The values of Debye temperature and effective hole mass in the table come from PBEsol calculations in the unnamed code on 14 crystals that contain selenium.

| crystal | elastic Debye temperature (K) | hole mass (mₑ) |
|---|---|---|
| Mn2TeSe (C222) | 161.6 | 1.350 |
| Cd5Te4Se (R3m) | 163.7 | 0.124 |
| Cd5Se4S (R3m) | 188.5 | 0.160 |
| Li2HgSiSe4 (Aem2) | 191.2 | 0.893 |
| Cd3SeS2 (Imm2) | 205.3 | 0.224 |
| Al2GaAg3Se6 (C2) | 214.0 | 0.164 |
| ZnCd5SeS5 (P31m) | 226.1 | 0.317 |
| Li2YSbTe2Se2 (P2/m) | 236.1 | 0.240 |
| Ba3SeS2 (P-3m1) | 238.1 | 0.541 |
| Sr5TeSe4 (I4/m) | 252.7 | 0.392 |
| Zn2TeSe (P2) | 260.3 | 0.115 |
| Zn3Cd2SeS4 (I-4m2) | 268.7 | 0.321 |
| AlCu2BSe4 (I-4) | 336.0 | 0.395 |
| La2HSeSF (P-6m2) | 360.3 | 1.686 |

La2HSeSF shows the highest Debye temperature in the table (360.3 K), while Mn2TeSe shows the lowest (161.6 K). The Debye temperature does not follow the effective hole mass in any clear way here. Compare Sr5TeSe4 and AlCu2BSe4: the effective hole mass is almost equal (0.392 mₑ, 0.395 mₑ), whereas the Debye temperature differs clearly (252.7 K, 336.0 K).

Whether all of these crystals can be made lies beyond what such calculations show, and some are known only on paper.